### Computed density of states near the Fermi level, work function and surface energy of films that contain platinum

The table lists the density of states near the Fermi level, work function and surface energy of 8 films that contain platinum, which we calculate with PBE in VASP.

| crystal | crystal structure | film | DOS within 0.2 eV of the Fermi level (states/eV per atom) | work function (eV) | surface energy (J/m²) |
|---|---|---|---|---|---|
| PtBi2(100) | I4/mmm | 5.1 Å | 0.41 | 4.0 | 0.60 |
| PtSb(11-20) | NiAs type | 10.6 Å | 0.54 | 4.6 | 0.64 |
| NiPtGe2(010) | Pmn2_1 | 11.2 Å | 0.38 | 4.6 | 1.47 |
| PtRh(101) | P4/mmm | 20.3 Å | 1.90 | 5.4 | 1.72 |
| PtGe2(010) | Pnnm | 9.4 Å | 0.57 | 4.6 | 1.05 |
| Al6CuPt2(10-10) | P-3m1 | 3.6 Å | 0.63 | 4.2 | 1.48 |
| NiPtSi2(010) | Pmc2_1 | 11.7 Å | 0.51 | 4.7 | 1.96 |
| Al3Pt2(0001) | P-3m1 | 10.5 Å | 0.19 | 4.1 | 1.43 |

A higher surface energy tends to go with a larger work function in this set. Al6CuPt2(10-10) and PtSb(11-20) run against this tendency: Al6CuPt2(10-10) has the higher surface energy of the two (1.48 J/m² against 0.64 J/m²), yet its work function, 4.2 eV, is smaller than that of PtSb(11-20), 4.6 eV. The work function reaches its maximum for PtRh(101) (5.4 eV) and its minimum for PtBi2(100) (4.0 eV).